**Computed effective hole mass, minimum direct gap and volume per atom for crystals of space group Cm that contain sulfur**

We worked through 13 crystals of space group Cm that contain sulfur in CP2K, computing the effective hole mass, minimum direct gap and volume per atom of each with LDA, and the results went into the table below.

```
crystal,hole mass (mₑ),minimum direct gap (eV),volume per atom (Å³)
In3Se2S,0.112,0.336,27.2
Cd3SeS2,0.218,0.679,25.4
Zn4Te3S,0.228,0.600,25.0
Sc2Sb2Te3S3,0.233,0.856,25.7
Ga4Se3S,0.241,0.909,22.9
AlGa2In3Se3S3,0.244,0.628,24.3
Zn5Se2S3,0.318,1.457,19.9
Mg2ZnCdSeS3,0.432,1.821,22.7
Zn5PbSe3S3,0.600,1.475,22.1
Sc2GaInS6,0.611,1.520,20.4
Mo3Se2S4,0.747,1.343,17.9
Mo4Se5S3,0.809,1.385,18.7
Mo4Te4Se3S,1.432,0.969,22.0
```

Of all the crystals, Mo4Te4Se3S had the largest effective hole mass, 1.432 mₑ, and In3Se2S had the smallest effective hole mass, 0.112 mₑ. On the whole, effective hole mass and volume per atom pulled in opposite directions here. Where the effective hole mass was larger, the volume per atom was mostly smaller. One exception was Zn5PbSe3S3 against Zn5Se2S3. Zn5PbSe3S3 had the larger effective hole mass (0.600 mₑ against 0.318 mₑ), yet its volume per atom was larger, 22.1 Å³ against 19.9 Å³. When we split the table, the 3 crystals that contain molybdenum averaged an effective hole mass of 0.996 mₑ and the rest one of 0.324 mₑ. LDA usually gives volumes slightly smaller than measured, and so densities slightly too high.